## Computed mean nearest-neighbour distance and shear modulus in crystals of three elements

For 8 crystals of three elements I calculated the mean nearest-neighbour distance and shear modulus with BLYP, using VASP, and the following table sets out the results.

| crystal | mean nearest-neighbour distance (Å) | shear modulus (GPa) |
|---|---|---|
| LiZnAs (half-Heusler) | 2.6359 | 35 |
| TiNbAl2 (P4/mmm) | 2.8700 | 56 |
| BaTaO3 (cubic perovskite) | 2.2628 | 87 |
| BaZrO3 (cubic perovskite) | 2.3174 | 87 |
| V2FeMo (Heusler) | 2.6033 | 90 |
| V2FeW (Heusler) | 2.6125 | 93 |
| BaTiO3 (cubic perovskite) | 2.2083 | 99 |
| HfGeO4 (Cmmm) | 1.9837 | 107 |

As a rough rule, the larger the mean nearest-neighbour distance, the lower the shear modulus, with some exceptions. Not every pair fits. For V2FeW and BaTaO3 the mean nearest-neighbour distance is 2.6125 Å and 2.2628 Å, the shear modulus 93 GPa and 87 GPa, so V2FeW has the higher shear modulus in spite of its larger mean nearest-neighbour distance. A near match in mean nearest-neighbour distance, 2.6359 Å for LiZnAs and 2.6033 Å for V2FeMo, does not carry over to the shear modulus, which is 35 GPa and 90 GPa.